Calculated work function and surface energy of films with (10-11) faces

We calculated the work function and surface energy of 19 films with (10-11) faces with r2SCAN, using VASP, and collected the results in the table below.

```
crystal             crystal structure    film  work function (eV)  surface energy (J/m²)
Ba2N(10-11)                      R-3m  10.1 Å               2.011                  0.280
ZrO(10-11)                      P-62m  10.4 Å               3.140                  1.672
Hf2SeN2(10-11)                  P-3m1   5.6 Å               3.231                  2.140
MgB2(10-11)                    P6/mmm  10.6 Å               3.516                  1.922
Ta2N(10-11)                     P-31m  10.0 Å               3.621                  3.014
ThCd2(10-11)                   P6/mmm  10.6 Å               3.681                  0.958
Ti(10-11)                         hcp  11.0 Å               3.937                  2.127
Mo2O3(10-11)                     R-3c   9.7 Å               3.943                  2.349
Al(10-11)                        R-3m  17.5 Å               4.246                  0.762
NbB2(10-11)                    P6/mmm  16.6 Å               4.355                  1.795
TiB2(10-11)                    P6/mmm  10.1 Å               4.535                  3.234
VB2(10-11)                     P6/mmm   7.8 Å               4.594                  2.167
GeSb2Te2Se2(10-11)               R-3m   7.1 Å               4.622                  0.143
Pd4Mo(10-11)                     R-3m   9.5 Å               4.676                  1.913
CdIr4(10-11)                     R-3m   9.5 Å               4.840                  2.170
Sb3Te2(10-11)                    R-3m  10.9 Å               4.865                  0.267
Ru(10-11)                         hcp   4.1 Å               4.982                  2.953
Pt3Ru2(10-11)                    R-3m   7.0 Å               5.234                  2.385
HfCu2P2(10-11)                  P-3m1   8.6 Å               5.351                  1.779
```

For the surface energy, the range runs from 0.143 J/m² for GeSb2Te2Se2(10-11) up to 3.234 J/m² for TiB2(10-11). In this table there is no clear relation between the work function and the surface energy. A good pair to compare is VB2(10-11) and GeSb2Te2Se2(10-11). Their work functions are close, at 4.594 eV and 4.622 eV, while their surface energies are well apart, at 2.167 J/m² and 0.143 J/m².